Crystals of three elements: calculated maximum lasting d-shell moment and maximum instantaneous d-shell moment

The maximum lasting d-shell moment and maximum instantaneous d-shell moment in this table belong to 13 crystals of three elements and result from calculations with PBEsol+DMFT in w2dynamics. Before these calculations, another method, r2SCAN, relaxed the structures. DMFT describes the paramagnet at 600 K. Note the difference in origin: the calculations give the other values, while the formula gives the mean atomic mass.

```
crystal    structure  max. lasting moment of a d shell (μB)  mean atomic mass (u)  max. instantaneous moment of a d shell (μB)
Cu3SbS4         Pmm2                                    0.0                    55                                          0.4
CuSnO3           R-3                                    0.9                    46                                          1.0
ZrInNi2     P6_3/mmc                                    0.1                    81                                          1.0
TaNbN2            Pc                                    0.0                    75                                          1.6
TiIrSi         P-62m                                    0.1                    89                                          1.6
TiCu4Ir        F-43m                                    0.2                    82                                          1.6
Co3Ni3Ru         R3m                                    1.0                    65                                          1.7
VNi4Mo          Pmmn                                    0.2                    64                                          1.9
GaFe2Co        F-43m                                    2.4                    60                                          2.7
Fe2Co3Ge       P-3m1                                    2.6                    60                                          2.8
Fe2Ni4Pt3       C2/m                                    2.7                   104                                          2.9
CrBiO3           R3c                                    2.9                    62                                          3.0
MnAlCo2     P4_2/mmc                                    3.3                    50                                          3.5
```

The maximum instantaneous d-shell moment is largest for MnAlCo2, at 3.5 μB, and smallest for Cu3SbS4, at 0.4 μB. As the maximum instantaneous d-shell moment rises, the maximum lasting d-shell moment tends to rise too. Compare TaNbN2 and CuSnO3: the maximum instantaneous d-shell moment is 1.6 μB for TaNbN2 and 1.0 μB for CuSnO3, while the maximum lasting d-shell moment is 0.0 μB and 0.9 μB. So TaNbN2 has the larger maximum instantaneous d-shell moment but a smaller maximum lasting d-shell moment.